The substitution energy and density of states near the Fermi level of point defects in crystals that contain titanium

The table lists the substitution energy and density of states near the Fermi level of 8 point defects in crystals that contain titanium, all calculated with PBE+D3(BJ) in VASP.

```json
[
  {"crystal": "TiSnS4", "crystal structure": "P2/m", "defect": "Hf-doped, cell of 24 atoms", "substitution energy (eV)": -0.9, "DOS within 0.4 eV of the Fermi level (states/eV per atom)": 0.2},
  {"crystal": "TiPd2Te4Se2", "crystal structure": "P3m1", "defect": "P-doped, cell of 36 atoms", "substitution energy (eV)": 0.6, "DOS within 0.4 eV of the Fermi level (states/eV per atom)": 0.5},
  {"crystal": "TiMoSe2S2", "crystal structure": "P-6m2", "defect": "Br-doped, cell of 24 atoms", "substitution energy (eV)": -0.3, "DOS within 0.4 eV of the Fermi level (states/eV per atom)": 0.4},
  {"crystal": "TiMoSe4", "crystal structure": "P-6m2", "defect": "In-doped, cell of 24 atoms", "substitution energy (eV)": 3.9, "DOS within 0.4 eV of the Fermi level (states/eV per atom)": 0.6},
  {"crystal": "TiTe2", "crystal structure": "CdI2 type", "defect": "P-doped, cell of 27 atoms", "substitution energy (eV)": 0.6, "DOS within 0.4 eV of the Fermi level (states/eV per atom)": 0.5},
  {"crystal": "HfTiSe2S2", "crystal structure": "Pm", "defect": "Bi-doped, cell of 24 atoms", "substitution energy (eV)": 2.1, "DOS within 0.4 eV of the Fermi level (states/eV per atom)": 0.4},
  {"crystal": "TiSnSe2S2", "crystal structure": "P3m1", "defect": "Ga-doped, cell of 24 atoms", "substitution energy (eV)": 0.3, "DOS within 0.4 eV of the Fermi level (states/eV per atom)": 0.3},
  {"crystal": "LiTi3S6", "crystal structure": "P-3m1", "defect": "Zr-doped, cell of 40 atoms", "substitution energy (eV)": -0.4, "DOS within 0.4 eV of the Fermi level (states/eV per atom)": 0.3}
]
```

As a rule, the crystals with the higher substitution energy also show the higher density of states near the Fermi level. Bi-doped HfTiSe2S2 and P-doped TiPd2Te4Se2 run against this trend: Bi-doped HfTiSe2S2 has the higher substitution energy (2.1 eV against 0.6 eV), yet its density of states near the Fermi level is lower, 0.4 states/eV per atom against 0.5 states/eV per atom. Of all entries, In-doped TiMoSe4 shows the highest density of states near the Fermi level (0.6 states/eV per atom), while Hf-doped TiSnS4 shows the lowest (0.2 states/eV per atom). A mean density of states near the Fermi level of 0.3 states/eV per atom characterizes the 5 crystals that contain sulfur, while the remaining crystals average 0.5 states/eV per atom.